Surface energy, mean nearest-neighbour distance, ionisation energy and band gap of films with (11-20) faces

Using the unnamed code with PBE, the surface energy, mean nearest-neighbour distance, ionisation energy and band gap were calculated for 6 films with (11-20) faces, and the results are collected in the table below.

```
crystal	crystal structure	film	surface energy (J/m²)	mean nearest-neighbour distance (Å)	ionisation energy (eV)	band gap (eV)
GaAlSb2(11-20)	R3m	8.8 Å	0.5	2.6788	4.70	0.733
CdTe(11-20)	wurtzite	14.0 Å	0.2	2.8231	5.35	1.292
CdHgS2(11-20)	R3m	4.2 Å	0.2	2.4809	5.79	1.600
Al5P3N2(11-20)	R3m	3.6 Å	0.3	2.0677	5.59	2.029
LuGaO3(11-20)	R3c	8.1 Å	1.0	1.9431	6.32	2.414
KBrO3(11-20)	R3m	12.1 Å	0.1	1.9062	6.54	4.296
```

The band gap and the mean nearest-neighbour distance tend to move in opposite directions, so a larger band gap usually comes with a smaller mean nearest-neighbour distance. CdTe(11-20) departs from this tendency: its band gap is larger than that of GaAlSb2(11-20) (1.292 eV against 0.733 eV), yet its mean nearest-neighbour distance is larger (2.8231 Å against 2.6788 Å). The band gap ranges from 0.733 eV for GaAlSb2(11-20) up to 4.296 eV for KBrO3(11-20).